Crystals with the fcc structure: density of states near the Fermi level, product of resistivity and mean free path, Drude plasma energy and Fermi velocity

For 9 crystals with the fcc structure, the density of states near the Fermi level, product of resistivity and mean free path, Drude plasma energy and Fermi velocity were calculated with LDA (VWN) using FLEUR. The results are given below. The calculations used structures previously relaxed with PBEsol.

\begin{tabular}{lrrrr}
\hline
crystal & DOS within 0.2 eV of the Fermi level (states/eV per atom) & resistivity × mean free path (×10⁻¹⁶ Ω m²) & Drude plasma energy (eV) & mean Fermi velocity (×10⁵ m/s) \\
\hline
Cu & 0.3 & 6.506 & 9.142 & 11.033 \\
Li & 0.5 & 9.453 & 6.559 & 7.789 \\
Pd & 2.1 & 4.031 & 7.499 & 2.979 \\
Ag & 0.3 & 8.365 & 9.202 & 14.174 \\
Tc & 1.1 & 3.413 & 10.685 & 6.949 \\
Y & 1.5 & 10.226 & 4.438 & 3.760 \\
Ir & 0.9 & 3.659 & 10.767 & 7.995 \\
Co & 1.2 & 4.459 & 7.388 & 3.703 \\
Rh & 1.3 & 3.235 & 10.223 & 6.254 \\
\hline
\end{tabular}

Where the Fermi velocity is higher, the density of states near the Fermi level is usually lower. The tendency does not hold for Y and Co. Although Y has the higher Fermi velocity, 3.760 ×10⁵ m/s compared with 3.703 ×10⁵ m/s, its density of states near the Fermi level of 1.5 states/eV per atom is higher than the 1.2 states/eV per atom of Co.